## Table of minimum direct gaps for crystals of space group P-3m1

The table lists the minimum direct gaps of 15 crystals of space group P-3m1, calculated with HSE06 in VASP 6.6.1. The geometries come from an earlier relaxation with rev-vdW-DF2. The mean atomic mass requires no calculation of the crystal. It follows from the formula alone.

```
crystal    minimum direct gap (eV)  mean atomic mass (u)
NiO2                          2.42                  30.2
Ga2Ge2O5                      1.84                  40.5
CdZnS2                        2.53                  60.5
Lu2Ge2O5                      1.64                  63.9
ZrHf2S6                       2.42                  71.2
ZnHgS2                        1.52                  82.5
ZnCdSe2                       1.90                  83.9
Sc4GeTe7                      1.80                  95.5
HfSn2Se6                      1.53                  98.9
Ca2Bi2Se5                     1.38                  99.2
Ge2As2Te5                     0.62                 103.7
ZnHgSe2                       1.21                 106.0
Sr2Bi2Se5                     1.20                 109.8
In2Pb2Se5                     0.92                 115.4
Ba2Bi2Se5                     1.03                 120.8
```

The largest minimum direct gap in the table belongs to CdZnS2, the smallest minimum direct gap to Ge2As2Te5. A larger minimum direct gap is, for the most part, accompanied by a lower mean atomic mass. ZnCdSe2 and Lu2Ge2O5 depart from this pattern. The minimum direct gap is larger for ZnCdSe2 (1.90 eV) than for Lu2Ge2O5 (1.64 eV), yet the mean atomic mass of ZnCdSe2, at 83.9 u, is higher than the 63.9 u found for Lu2Ge2O5. The comparison of ZrHf2S6 with Ga2Ge2O5 gives one more exception. The minimum direct gap is larger for ZrHf2S6 (2.42 eV) than for Ga2Ge2O5 (1.84 eV), whereas ZrHf2S6's mean atomic mass of 71.2 u is higher than the 40.5 u found for Ga2Ge2O5. The mean minimum direct gap is 2.16 eV for the 3 crystals that contain sulfur and 1.46 eV for the others. One element changing down its group gives the series Ca2Bi2Se5 1.38 eV, Sr2Bi2Se5 1.20 eV, Ba2Bi2Se5 1.03 eV, and in it the minimum direct gap falls without interruption.